# Calculated surface energy and work function of films with (10-10) faces that contain silver

The table covers 7 films with (10-10) faces that contain silver. Each row gives the surface energy and work function as calculated with PBE in GPAW.

<table>
<tr><th>crystal</th><th>crystal structure</th><th>film</th><th>surface energy (J/m²)</th><th>work function (eV)</th></tr>
<tr><td>AlAg(10-10)</td><td>P-3m1</td><td>7.7 Å</td><td>0.60</td><td>4.22</td></tr>
<tr><td>LiAg(10-10)</td><td>NiAs type</td><td>12.7 Å</td><td>0.65</td><td>3.37</td></tr>
<tr><td>GaAg2(10-10)</td><td>P-62m</td><td>6.8 Å</td><td>0.74</td><td>4.47</td></tr>
<tr><td>Ag(10-10)</td><td>P6_3/mmc</td><td>7.6 Å</td><td>0.77</td><td>4.48</td></tr>
<tr><td>AgAu(10-10)</td><td>R-3m</td><td>4.2 Å</td><td>0.79</td><td>4.83</td></tr>
<tr><td>CoAg(10-10)</td><td>R-3m</td><td>5.5 Å</td><td>1.10</td><td>4.42</td></tr>
<tr><td>AgPt(10-10)</td><td>R-3m</td><td>6.5 Å</td><td>1.31</td><td>4.98</td></tr>
</table>

There is a tendency for the work function to be larger where the surface energy is higher. CoAg(10-10) has a higher surface energy than Ag(10-10) (1.10 J/m² vs. 0.77 J/m²), yet the work function of CoAg(10-10) is smaller: 4.42 eV vs. 4.48 eV. The extremes of the work function are AgPt(10-10) at 4.98 eV and LiAg(10-10) at 3.37 eV.